The elastic constant C12, volume per atom, elastic constant C33 and elastic constant C11 reported here for 19 crystals of space group P4/mmm are calculated values. They were obtained with UPET 0.3.1, using PET-OMAD-S.

```
crystal,C12 (GPa),volume per atom (Å³),C33 (GPa),C11 (GPa)
Al2CuRu,125.3,13.0,259.25,241
ZnAgPt6,198.3,14.9,280.74,274
Ti2CuAg,106.0,14.9,171.85,142
TiNb2Ru3,152.1,15.0,305.68,329
Nb2CuRu,145.9,15.1,189.13,251
TiTaNbAl5,114.2,16.0,205.89,176
TaNbMo2,152.5,16.3,320.94,319
Ag6AsP,93.5,16.6,143.49,144
NaCu4Se3,33.2,17.7,64.42,67
Ti2TaBi,111.0,18.6,167.88,155
Al5Sb4As,75.5,20.9,78.69,72
ZrSF2,10.6,21.0,317.23,221
CaLi2HfSn4,32.5,21.7,121.33,88
LiAgSe,16.4,23.0,207.24,40
CsAu4Se3,40.4,23.8,45.75,51
YTi2S4I,60.0,24.7,79.64,161
BiSe3,35.9,24.9,151.86,128
NaSc2AgTe4,16.8,25.6,138.02,112
CsCaIBr2,9.2,38.8,40.84,47
```

The volume per atom is largest for CsCaIBr2 (38.8 Å³) and smallest for Al2CuRu (13.0 Å³). The elastic constants C12 and volumes per atom in the table are broadly anticorrelated: crystals with a higher elastic constant C12 mostly show a smaller volume per atom. An exception to this trend is BiSe3: its elastic constant C12 is higher than that of ZrSF2 (35.9 GPa vs 10.6 GPa), yet its volume per atom is larger (24.9 Å³ vs 21.0 Å³). The 3 crystals that contain ruthenium have a mean volume per atom of 14.4 Å³, whereas the mean for the remaining crystals is 21.2 Å³.